## Table of maximum gap near the Fermi level, change in volume per atom and distance to the site's neighbours for point defects in crystals that contain indium

The following 7 point defects in crystals that contain indium were calculated with r2SCAN in the unnamed plane-wave code, and the table gives their maximum gap near the Fermi level, change in volume per atom and distance to the site's neighbours.

```
crystal      crystal structure                      defect  max. gap near the Fermi level (eV)  change in volume (%)  mean distance to neighbours (Å)
AlGaInAs3                   Cm  Pb-doped, cell of 36 atoms                               0.358                  2.55                            2.757
Sc2GaInO6                   R3  Sn-doped, cell of 40 atoms                               3.614                  2.33                            2.100
Al2GaIn3Sb6              P-4m2  Sn-doped, cell of 24 atoms                               0.302                  1.30                            2.883
AlGaInP3                  P3m1  Mg-doped, cell of 24 atoms                               1.526                  1.10                            2.496
Al2In5AsP6                Imm2                      10% Sn                               1.020                  0.88                            2.594
In2Si2O7                  C2/m  Sb-doped, cell of 55 atoms                               2.470                  0.67                            2.280
In4SeS5                     C2  Ge-doped, cell of 40 atoms                               0.468                 −0.40                            2.590
```

The largest distance to the site's neighbours in the table belongs to Sn-doped Al2GaIn3Sb6 (2.883 Å), the smallest to Sn-doped Sc2GaInO6 (2.100 Å). There is a tendency for the maximum gap near the Fermi level to be smaller in crystals whose distance to the site's neighbours is larger, with some exceptions. Al2In5AsP6 with 10% Sn and Ge-doped In4SeS5 do not follow this tendency. Al2In5AsP6 with 10% Sn has the larger distance to the site's neighbours (2.594 Å against 2.590 Å), but its maximum gap near the Fermi level (1.020 eV) is larger than that of Ge-doped In4SeS5 (0.468 eV). For the 4 crystals in the table that contain aluminium, the distance to the site's neighbours averages 2.683 Å. The remaining crystals average 2.323 Å.